For 9 crystals of space group P3m1 that contain sulfur, the lattice parameter a and band gap were calculated with r2SCAN+D3(BJ)-ATM in the unnamed code and are given in the table.

```
crystal         a (Å)  band gap (eV)
VW3Se2S6         3.20           0.00
ReW3Se3S5        3.24           0.00
ReMo3Se3S5       3.24           0.00
ZrNb2SnS8        3.53           0.00
MgZn2SeS2        3.91           2.42
Ga3In5Te2Se2S4   3.93           0.35
In2TeS           4.11           0.71
MgCd2SeS2        4.15           1.69
MgHg2SeS2        4.18           0.32
```

Crystals with a larger band gap mostly have a larger lattice parameter a as well. The tendency fails for MgZn2SeS2 and MgHg2SeS2. Although MgZn2SeS2 has the larger band gap (2.42 eV against 0.32 eV), its lattice parameter a is smaller (3.91 Å against 4.18 Å). Of all entries, MgHg2SeS2 has the largest lattice parameter a, at 4.18 Å, and VW3Se2S6 the smallest, at 3.20 Å.